Bulk modulus and band gap of crystals of three elements

The bulk modulus and band gap below are computed values. We got them with PBE in the unnamed code, for 7 crystals of three elements. The mean atomic mass isn't a calculated result. It follows straight from the formula.

```
crystal                    bulk modulus (GPa)  mean atomic mass (u)  band gap (eV)
CoPtO2 (R-3m)                             226                    72           0.00
CuInS2 (chalcopyrite)                      65                    61           0.00
ZrTeSe (P4/nmm)                            57                    99           0.14
CsSnBr3 (Pm-3m)                            19                    98           0.64
TlCdF3 (cubic perovskite)                  57                    75           3.79
MgO2H2 (P-3m1)                             28                    12           4.15
RbCaF3 (cubic perovskite)                  47                    37           6.41
```

Put the bulk modulus next to the band gap. Mostly, when one goes up, the other goes down. But look at RbCaF3 and CsSnBr3. RbCaF3 has the higher bulk modulus, 47 GPa against 19 GPa. Yet its band gap is larger: 6.41 eV against 0.64 eV. The bulk modulus runs from 19 GPa for CsSnBr3 up to 226 GPa for CoPtO2.